**Data on mean nearest-neighbour distance and density of states near the Fermi level for crystals of space group P6_3/mmc**

This table contains calculated mean nearest-neighbour distance and density of states near the Fermi level for 9 crystals of space group P6_3/mmc. Method: revTPSS. Program: VASP 6.6.1.

```
crystal  mean nearest-neighbour distance (Å)  DOS within 0.2 eV of the Fermi level (states/eV per atom)
Ba                                      4.45                                                       1.76
Sr                                      4.23                                                       1.35
Cr2AlC                                  2.12                                                       0.79
Ni3Sn                                   2.53                                                       0.59
Ni2Si                                   2.30                                                       0.55
Mo2AlC                                  2.28                                                       0.50
Mg                                      3.17                                                       0.43
Ti2CS                                   2.24                                                       0.25
TiC                                     2.08                                                       0.12
```

Of all entries, Ba has the largest mean nearest-neighbour distance, 4.45 Å, and TiC the smallest mean nearest-neighbour distance, 2.08 Å. Where the density of states near the Fermi level is higher, the mean nearest-neighbour distance is mostly larger as well. Against the trend, Cr2AlC, although its density of states near the Fermi level (0.79 states/eV per atom) is higher than that of Mg (0.43 states/eV per atom), has a mean nearest-neighbour distance of 2.12 Å, which is smaller than the 3.17 Å of Mg.